**Volume per atom, band gap, formation energy and density computed for a set of crystals of space group C2**

What follows are 9 crystals of space group C2 with their volume per atom, band gap, formation energy and density. Every value comes from our own PBE+D3(BJ) calculations in VASP.

| crystal | volume per atom (Å³) | band gap (eV) | formation energy (eV/atom) | density (g/cm³) |
|---|---|---|---|---|
| Te5Se | 30.76 | 0.0 | 0.001 | 6.45 |
| AgSbP2Se6 | 25.00 | 0.9 | −0.120 | 5.08 |
| SiPbBr6 | 32.71 | 2.0 | −0.914 | 4.54 |
| TeS2 | 24.65 | 0.9 | −0.038 | 4.31 |
| AlB5Sb3N3 | 18.32 | 0.5 | 0.180 | 3.69 |
| Mg10GaBi | 21.74 | 0.0 | −0.046 | 3.32 |
| AlB5As3N3 | 15.79 | 0.9 | −0.152 | 3.05 |
| TiCdCl6 | 25.53 | 1.9 | −1.444 | 3.03 |
| AlB5P3N3 | 14.49 | 1.2 | −0.335 | 2.06 |

Of all the entries, Te5Se has the highest density, at 6.45 g/cm³, and AlB5P3N3 has the lowest, at 2.06 g/cm³. The density and the volume per atom mostly rise together here, with a few crystals out of step.

Take AlB5Sb3N3 (density 3.69 g/cm³, volume per atom 18.32 Å³) and TiCdCl6 (density 3.03 g/cm³, volume per atom 25.53 Å³). The first has the higher density, but its volume per atom is smaller, which goes against the trend. For reference, the density follows from two numbers: the mean atomic mass and the volume per atom. Divide the first, in u, by the second, in Å³, and multiply by 1.6605 to get g/cm³. Although AlB5As3N3 and TiCdCl6 are close in density (3.05 g/cm³ and 3.03 g/cm³), they are well apart in volume per atom (15.79 Å³ and 25.53 Å³). For AlB5P3N3 2.06 g/cm³, AlB5As3N3 3.05 g/cm³, AlB5Sb3N3 3.69 g/cm³, where one element steps down its group, the density climbs steadily from one member to the next. Split the table in two: the 3 crystals that contain boron average 2.93 g/cm³ in density, and the rest average 4.46 g/cm³. Calculations of this kind do not tell us whether all of these crystals can be made, and some of them exist only on paper.